Crystals that contain palladium: density and volume per atom

Here are density and volume per atom for 15 crystals that contain palladium. None of these are measured. They were calculated with rev-vdW-DF2 in VASP.

| crystal | density (g/cm³) | volume per atom (Å³) |
|---|---|---|
| InAuPd (half-Heusler) | 11.05 | 20.95 |
| CuPd2Sn (P-6m2) | 9.05 | 18.13 |
| NiPdW2O8 (Immm) | 8.25 | 11.09 |
| PdSn4 (Ccce) | 7.93 | 24.33 |
| PdPtSe4 (P2_1/c) | 7.67 | 22.27 |
| Pd2TeSe3 (P2_1) | 7.53 | 21.23 |
| Pd2TeSe3 (Pc) | 7.52 | 21.25 |
| Ti2Pd (I4/mmm) | 7.08 | 15.81 |
| PdSeS (P2_1/c) | 5.89 | 20.44 |
| Nb2PdSe3S3 (Cm) | 5.63 | 20.48 |
| PdBrCl (R3m) | 5.54 | 22.16 |
| Pd2SeS3 (Pc) | 5.50 | 19.53 |
| PdBrCl (Cc) | 4.88 | 25.13 |
| Nb2PdS6 (C2/m) | 4.67 | 19.13 |
| Mg4Pd (Ccce) | 3.07 | 22.06 |

InAuPd has the highest density, at 11.05 g/cm³. Mg4Pd has the lowest, at 3.07 g/cm³. Is volume per atom related to density in this table? Not in any clear way. Recall the formula. Density equals mean atomic mass over volume per atom. Mass in u, volume in Å³, factor 1.6605 for g/cm³. Group the crystals. 4 of them contain sulfur, with a mean density of 5.42 g/cm³. The others give a mean of 7.23 g/cm³.